### Density and mean nearest-neighbour distance of crystals that contain oxygen

The table below lists the density and mean nearest-neighbour distance of 10 crystals that contain oxygen, calculated with SevenNet-0 in SevenNet 0.13.0. The mean atomic mass column is derived from the formula of each crystal, not calculated.

| crystal | density (g/cm³) | mean atomic mass (u) | mean nearest-neighbour distance (Å) |
|---|---|---|---|
| TiSiSn2O8 (P3m1) | 2.449 | 36.78 | 1.75 |
| GeO2 (I-42d) | 3.465 | 34.88 | 1.77 |
| CaTiO3 (Amm2) | 3.760 | 27.19 | 1.98 |
| MgTiO3 (R-3) | 3.784 | 24.03 | 1.92 |
| MgSnO2 (Pmmn) | 4.863 | 43.75 | 2.13 |
| Ba3Y2O5F2 (I4/mmm) | 5.216 | 58.98 | 2.42 |
| Ba2ZrSnO6 (Fm-3m) | 6.423 | 58.06 | 2.28 |
| NbAgWO6 (R3) | 6.547 | 53.40 | 1.96 |
| NdAgO2 (I4_1/amd) | 7.311 | 71.03 | 2.41 |
| ZnPt3O4 (Pm-3n) | 12.113 | 89.33 | 2.11 |

The largest mean nearest-neighbour distance in the table belongs to Ba3Y2O5F2, with 2.42 Å. The smallest belongs to TiSiSn2O8, with 1.75 Å. Crystals with a larger mean nearest-neighbour distance tend to have a higher mean atomic mass as well.

Compare CaTiO3 and TiSiSn2O8: the mean nearest-neighbour distance is 1.98 Å for CaTiO3 and 1.75 Å for TiSiSn2O8, so CaTiO3 has the larger mean nearest-neighbour distance. Its mean atomic mass, however, is lower: 27.19 u against 36.78 u. A further exception is Ba3Y2O5F2. Its mean nearest-neighbour distance is larger than that of ZnPt3O4 (2.42 Å against 2.11 Å), yet its mean atomic mass is lower (58.98 u against 89.33 u).